The table below lists the calculated formation energy and density of 14 crystals that contain oxygen. All values were obtained with SevenNet-0 in SevenNet.

| crystal | structure | formation energy (eV/atom) | density (g/cm³) |
|---|---|---|---|
| BaTiO3 | R3m | -3.1400 | 5.719 |
| Nb3SnPb2O9 | P-3m1 | -1.9196 | 7.625 |
| ZnSiO3 | Ibam | -2.2792 | 3.253 |
| In2Cd3SiO8 | Cm | -1.5486 | 6.334 |
| LaTiO3 | P3m1 | -2.9283 | 5.874 |
| Li5TaO5 | C2/m | -2.3706 | 4.439 |
| ZrHf2GeO8 | I-42m | -3.0496 | 8.053 |
| TaBiO4 | I4_1/amd | -2.1642 | 7.782 |
| ZrTiGe2O6 | I4mm | -2.2245 | 4.653 |
| BaSrHfNbO6 | Pmmm | -3.0713 | 6.896 |
| LuGaO3 | I4/mcm | -2.6074 | 8.905 |
| MgZn2Cd2O5 | Cm | -1.5150 | 5.434 |
| InBiO3 | Pnma | -1.4125 | 8.662 |
| SrCO3 | Pnma | -2.3421 | 3.631 |

The density does not follow the formation energy in any evident way for this set of crystals. The highest density in the table belongs to LuGaO3, at 8.905 g/cm³, and the lowest to ZnSiO3, at 3.253 g/cm³.